# Calculated maximum atomic spin moment and formation energy of crystals that contain oxygen

Calculated with PBE+U in VASP 6.6.1: maximum atomic spin moment and formation energy for 13 crystals that contain oxygen. The mean atomic mass is listed for reference. It was not computed. It is fixed by the formula.

| crystal | structure | max. spin moment of an atom (μB) | mean atomic mass (u) | formation energy (eV/atom) |
|---|---|---|---|---|
| Ca3Cr2O6 | I4/mmm | 2.9 | 29.11 | −2.786 |
| BaSr2Cr2O6 | I4/mmm | 2.9 | 46.60 | −2.714 |
| V9CrO15F5 | Amm2 | 3.0 | 28.18 | −2.635 |
| Ca2CrSbO5 | Ima2 | 2.9 | 37.10 | −2.574 |
| Ta2V2Ni2O9 | P-3c1 | 2.6 | 48.34 | −2.485 |
| Ba2MnAs2O8 | C2/m | 4.6 | 46.73 | −2.451 |
| LuFeRe2O8 | P2/c | 3.7 | 60.94 | −2.316 |
| TaV3Cu2O8 | R-3m | 1.9 | 42.06 | −2.253 |
| CoMoO3F2 | Cmcm | 2.8 | 34.41 | −2.154 |
| RbVCuO4 | P31c | 0.6 | 37.71 | −1.923 |
| K2CoC2O6 | Fdd2 | 2.7 | 23.38 | −1.917 |
| NaNiCuO2 | Pnma | 1.3 | 35.45 | −0.940 |
| NiCu3O4 | Pmn2_1 | 1.9 | 39.17 | −0.747 |

In this set, Ba2MnAs2O8 has the largest maximum atomic spin moment: 4.6 μB. RbVCuO4 lies at the other end, with 0.6 μB. A rough rule holds in this set. A higher formation energy tends to come with a smaller maximum atomic spin moment. Treat it as a tendency only. The trend does not hold for every pair. Compare Ba2MnAs2O8 with Ca3Cr2O6. The formation energy of Ba2MnAs2O8 is −2.451 eV/atom, that of Ca3Cr2O6 is −2.786 eV/atom. But the maximum atomic spin moment of Ba2MnAs2O8 is larger, at 4.6 μB against 2.9 μB. We see the same kind of exception for LuFeRe2O8 and BaSr2Cr2O6. The formation energy is higher for LuFeRe2O8 (−2.316 eV/atom) than for BaSr2Cr2O6 (−2.714 eV/atom). The maximum atomic spin moment does not follow. It is larger for LuFeRe2O8 (3.7 μB) than for BaSr2Cr2O6 (2.9 μB). Compare Ta2V2Ni2O9 and Ba2MnAs2O8. Their formation energy is nearly the same: −2.485 eV/atom and −2.451 eV/atom. Their maximum atomic spin moment is clearly not: 2.6 μB and 4.6 μB. Look at the 4 crystals that contain copper. On average their maximum atomic spin moment is 1.4 μB. For all the others it is 3.1 μB.